Calculated density and mean nearest-neighbour distance of crystals that contain zirconium

This table collects PBEsol results for the density and mean nearest-neighbour distance of 11 crystals that contain zirconium. I performed the calculations with SIESTA 5.4.2. The mean atomic mass in the table is not a result of the calculations but follows directly from each formula.

```
crystal             mean atomic mass (u)  density (g/cm³)  mean nearest-neighbour distance (Å)
ZrSeS (Cm)                         67.42            4.707                                2.589
Zr2HfSiO8 (Pmmm)                   43.08            6.188                                1.973
ZrS2 (P2_1/c)                      51.78            4.357                                2.534
ZrTiSi4 (Amm2)                     41.91            4.578                                2.533
ZrNiSi2Ge2 (F222)                  58.56            6.338                                2.666
ZrWO4 (I-4m2)                      56.51            7.508                                2.018
ZrP (rock salt)                    61.10            5.633                                2.621
ZrSi (Cmmm)                        59.65            5.630                                2.737
ZrHf2TiO8 (P2)                     52.01            6.475                                2.003
MgZr3 (Cu3Au type)                 74.49            5.703                                3.130
ZrO (P-62m)                        53.61            7.030                                2.176
```

I find the largest mean nearest-neighbour distance for MgZr3 and the smallest for Zr2HfSiO8, at 3.130 Å and 1.973 Å respectively. In general, the mean nearest-neighbour distance is larger where the mean atomic mass is higher, although the trend is not strict. Compare ZrWO4 and ZrS2. The mean atomic mass of ZrWO4 is higher (56.51 u against 51.78 u), but its mean nearest-neighbour distance is smaller (2.018 Å against 2.534 Å), contrary to the tendency. ZrS2 and ZrHf2TiO8 have nearly the same mean atomic mass (51.78 u and 52.01 u) but clearly different mean nearest-neighbour distances (2.534 Å and 2.003 Å).

The calculations say nothing about whether each of these crystals can be produced, and some have so far only been described on paper.